# Computed values of maximum atomic spin moment and distance to the site's neighbours for point defects in crystals that contain yttrium

For 7 point defects in crystals that contain yttrium, the maximum atomic spin moment and distance to the site's neighbours were calculated with PBEsol, using VASP 6.6.1, and are given below.

| crystal | crystal structure | defect | max. spin moment of an atom (μB) | mean distance to neighbours (Å) |
|---|---|---|---|---|
| YInN2 | Cmmm | 6.25% C | 0.16 | 2.3805 |
| La3YO6 | Pm | 16.7% F | 0.21 | 2.6114 |
| Cs2NaYF6 | Fm-3m | Zr-doped, cell of 40 atoms | 0.72 | 2.1213 |
| YScGa4N6 | Cm | 8.33% Zn | 0.11 | 2.0006 |
| YCo2Ge2 | I4/mmm | Ni-doped, cell of 25 atoms | 0.10 | 2.3228 |
| LuYTa2O8 | P2 | Hf-doped, cell of 24 atoms | 0.17 | 2.0937 |
| Y2Si2O7 | C2/m | Bi-doped, cell of 33 atoms | 0.29 | 2.0754 |

Sorting the crystals by maximum atomic spin moment did not bring the distances to the site's neighbours into any clear order.